### Crystals that contain ruthenium: volume per atom and net spin moment per atom outside the frozen 4f shells

In the table below, 8 crystals that contain ruthenium are listed together with their volume per atom and net spin moment per atom outside the frozen 4f shells, which were calculated with PBE+U using VASP 6.6.1. The mean atomic mass is included for reference. It is obtained from the formula, not from the calculations.

<table>
<tr><th>crystal</th><th>volume per atom (Å³)</th><th>net moment per atom, without frozen 4f (μB)</th><th>mean atomic mass (u)</th></tr>
<tr><td>Nd2NiRuO6 (P2_1/c)</td><td>12.3</td><td>0.00</td><td>54.42</td></tr>
<tr><td>Sm2NiRuO6 (P2_1/c)</td><td>12.0</td><td>0.00</td><td>55.65</td></tr>
<tr><td>Dy2NiRuO6 (P2_1/c)</td><td>11.5</td><td>0.00</td><td>58.08</td></tr>
<tr><td>EuEr2Ga3Ru2 (Cmcm)</td><td>21.1</td><td>0.91</td><td>112.22</td></tr>
<tr><td>SmEu2Ru2Ge2 (Pbcm)</td><td>23.1</td><td>2.00</td><td>114.53</td></tr>
<tr><td>SmEu2Ru6Sn5 (Immm)</td><td>21.2</td><td>0.94</td><td>118.16</td></tr>
<tr><td>Gd2TmRu (Pnma)</td><td>27.0</td><td>3.67</td><td>146.12</td></tr>
<tr><td>Nd4GdRu8Pb15 (Pm)</td><td>23.9</td><td>0.25</td><td>166.10</td></tr>
</table>

The 3 crystals that contain oxygen have a mean net spin moment per atom outside the frozen 4f shells of 0.00 μB, the others one of 1.55 μB. Crystals with a larger net spin moment per atom outside the frozen 4f shells mostly have a larger volume per atom as well. SmEu2Ru6Sn5 and Nd4GdRu8Pb15 run against this tendency. Although SmEu2Ru6Sn5 has the larger net spin moment per atom outside the frozen 4f shells (0.94 μB, compared with 0.25 μB for Nd4GdRu8Pb15), its volume per atom of 21.2 Å³ is smaller than the 23.9 Å³ of Nd4GdRu8Pb15.